Here we compare substitution energy and density of states near the Fermi level for 7 point defects in crystals that contain cadmium. The values come from calculations with PBE, run in GPAW.

```
crystal     crystal structure                                                                 defect  substitution energy (eV)  DOS within 0.4 eV of the Fermi level (states/eV per atom)
Sc3Ta3Cd2               P-4m2                                             Nb-doped, cell of 32 atoms                     -0.08                                                       0.92
Cd3Se2S                 P-3m1                                             In-doped, cell of 24 atoms                     -0.27                                                       0.08
Zr4AlCdC2               P-6m2  Sn-doped, −0.75% biaxial strain in the (0001) plane, cell of 32 atoms                     -0.80                                                       0.51
ScCd3                P6_3/mmc                                             Lu-doped, cell of 24 atoms                      0.09                                                       0.59
CaLi4CdGe2               R-3m                                             In-doped, cell of 32 atoms                      0.51                                                       0.25
ZrCdCu2               Heusler                                             Zn-doped, cell of 32 atoms                     -0.04                                                       0.37
HfCdAu2Sn2                R3m                                             Sb-doped, cell of 24 atoms                      0.42                                                       0.34
```

In-doped CaLi4CdGe2 has the highest substitution energy in the table, at 0.51 eV. Sn-doped Zr4AlCdC2 has the lowest substitution energy, at -0.80 eV. Density of states near the Fermi level and substitution energy do not follow each other in any clear way in this set.